# Crystals of four elements: formation energy and effective hole mass

This data set lists the formation energy and effective hole mass of 9 crystals of four elements. All values were calculated with PBE in CP2K 2026.2.

\begin{tabular}{lrrr}
\hline
crystal & structure & formation energy (eV/atom) & hole mass (mₑ) \\
\hline
YScTa2O8 & C2 & -3.24 & 2.152 \\
ZrSi2GeO8 & P2/m & -2.36 & 1.654 \\
Mg2SiCO6 & R32 & -2.24 & 3.582 \\
TaNbH2O6 & R3 & -1.95 & 1.051 \\
TiSnPb2O6 & P4mm & -1.78 & 0.598 \\
K2LaLuTe4 & C2/m & -1.43 & 0.364 \\
Cs2LiPb3I9 & P-3m1 & -1.03 & 0.150 \\
Zn7Te2Se2S3 & Imm2 & -0.67 & 0.375 \\
Zn5SnSe3S3 & P3m1 & -0.64 & 0.482 \\
\hline
\end{tabular}

The values of formation energy span from -3.24 eV/atom (YScTa2O8) up to -0.64 eV/atom (Zn5SnSe3S3). Crystals with a higher formation energy generally have a smaller effective hole mass, although the pattern is not without exceptions. The trend does not hold for Zn5SnSe3S3 and K2LaLuTe4. Although Zn5SnSe3S3 has the higher formation energy of the two (-0.64 eV/atom versus -1.43 eV/atom), its effective hole mass of 0.482 mₑ is larger than that of K2LaLuTe4 (0.364 mₑ). The mean formation energy is -2.31 eV/atom for the 5 crystals that contain oxygen and -0.94 eV/atom for those that do not.